The table lists the Debye temperature and Poisson's ratio of 12 crystals of space group Im-3m that contain cobalt. All values were calculated with PET-OMat-S in UPET 0.3.1.

| crystal | elastic Debye temperature (K) | Poisson's ratio |
|---|---|---|
| Ti4Co3Ni | 340.6 | 0.383 |
| Hf4Co3Ni | 255.2 | 0.359 |
| HfV3Co4 | 393.5 | 0.327 |
| AlGa3Co4 | 419.1 | 0.327 |
| Ti4FeCo3 | 440.8 | 0.319 |
| Hf3VCo4 | 313.6 | 0.318 |
| Al4CoNi3 | 493.1 | 0.312 |
| Ti4Fe3Co | 484.6 | 0.307 |
| CoW7 | 347.6 | 0.306 |
| Al4Co3Ni | 527.6 | 0.298 |
| Al3GaCo4 | 530.9 | 0.279 |
| Al4Co3Rh | 537.0 | 0.278 |

Sorting by Poisson's ratio roughly reverses the order by Debye temperature. Crystals with a higher Poisson's ratio mostly have a lower Debye temperature. One exception is Ti4FeCo3. It has a higher Poisson's ratio than CoW7 (0.319 against 0.306), but its Debye temperature is higher (440.8 K against 347.6 K). 5 crystals in the table contain aluminium. Their mean Poisson's ratio is 0.299, against 0.331 for the rest.